Calculated values (r2SCAN, VASP 6.6.1) of the density of states near the Fermi level and work function are listed for 6 films with (001) faces. Structural relaxation was done separately, with PBEsol.

| crystal | crystal structure | film | DOS within 0.2 eV of the Fermi level (states/eV per atom) | work function (eV) |
|---|---|---|---|---|
| W2Mo(001) | I4/mmm | 4.7 Å | 2.0 | 4.1 |
| VNi2(001) | Immm | 7.5 Å | 1.4 | 5.0 |
| Ru(001) | fcc | 16.9 Å | 1.2 | 4.9 |
| TiMo2(001) | Fmmm | 6.6 Å | 1.1 | 4.8 |
| MoB(001) | Cmcm | 4.6 Å | 0.7 | 4.2 |
| FeB(001) | Pnma | 4.0 Å | 0.3 | 4.7 |

The work function does not follow the density of states near the Fermi level in any clear way. W2Mo(001) has the highest density of states near the Fermi level in the table, 2.0 states/eV per atom, and FeB(001) the lowest, 0.3 states/eV per atom.